We calculated the lattice parameter a and lattice parameter b of 8 crystals of space group Pm that contain carbon with LDA in Quantum ESPRESSO. The table gives the values. The mean atomic mass in the table was not a result of the calculations but followed from the formula of each crystal.

| crystal | a (Å) | mean atomic mass (u) | b (Å) |
|---|---|---|---|
| Ta2W3C2N3 | 5.008 | 98 | 2.8186 |
| Zr3Hf3C2N2 | 5.616 | 86 | 3.2335 |
| Nb2W3C2N3 | 5.016 | 80 | 2.8145 |
| V2W3C2N3 | 4.859 | 72 | 2.7369 |
| WSiC2 | 5.613 | 59 | 3.0966 |
| TaSiC2 | 5.661 | 58 | 3.1819 |
| HfSiC2 | 5.475 | 58 | 3.2186 |
| NbSiC2 | 5.670 | 36 | 3.1764 |

The lattice parameter b and the lattice parameter a mostly rose together: crystals with a larger lattice parameter b generally showed a larger lattice parameter a. The tendency did not hold for Zr3Hf3C2N2 and NbSiC2. Although the lattice parameter b of Zr3Hf3C2N2 was larger (3.2335 Å, compared with 3.1764 Å), its lattice parameter a came out smaller (5.616 Å, compared with 5.670 Å).

Of the crystals in the table, Zr3Hf3C2N2 had the largest lattice parameter b, at 3.2335 Å, and V2W3C2N3 the smallest lattice parameter b, at 2.7369 Å. The 4 crystals that contain tungsten had a mean lattice parameter b of 2.8666 Å, against 3.2026 Å for the remaining crystals. The lattice parameter b increased step by step along V2W3C2N3 2.7369 Å, Nb2W3C2N3 2.8145 Å, Ta2W3C2N3 2.8186 Å, where only one element changed, going down its group.